### Calculated values of volume per atom, density and band gap across crystals of space group Pmn2_1 that contain sulfur

The table below lists the calculated volume per atom, density and band gap of 9 crystals of space group Pmn2_1 that contain sulfur. All values were obtained with PBEsol in GPAW.

| crystal | volume per atom (Å³) | density (g/cm³) | band gap (eV) |
|---|---|---|---|
| Li2CdGeS4 | 21.1 | 3.218 | 2.251 |
| HfMoS5 | 25.3 | 4.082 | 0.000 |
| ZnCu2SiS4 | 17.7 | 4.098 | 1.361 |
| AgGaS2 | 21.5 | 4.673 | 0.000 |
| CuAgSb2S4 | 21.3 | 5.304 | 0.865 |
| ZnCu2PbS4 | 20.2 | 5.415 | 0.000 |
| CoSbS | 16.5 | 7.158 | 0.000 |
| AlAuSeS | 19.3 | 7.221 | 0.000 |
| TaSO | 15.3 | 8.292 | 0.000 |

The highest density in the table belongs to TaSO (8.292 g/cm³), and the lowest belongs to Li2CdGeS4 (3.218 g/cm³). As a rule, though not without exceptions, a larger volume per atom goes along with a lower density in this set.

Compare AgGaS2 with Li2CdGeS4. The volume per atom is larger for AgGaS2 (21.5 Å³ against 21.1 Å³), but the density of AgGaS2 is higher (4.673 g/cm³ against 3.218 g/cm³). The atoms of AgGaS2 are heavier on average than those of Li2CdGeS4, at 60 u compared with 41 u, and this outweighs its larger volume per atom, making AgGaS2 the denser crystal. The volume per atom of Li2CdGeS4 (21.1 Å³) is close to that of CuAgSb2S4 (21.3 Å³), whereas their density is clearly different (3.218 g/cm³ and 5.304 g/cm³).

The calculations do not establish that every crystal listed here can be made, and a few of them exist only on paper.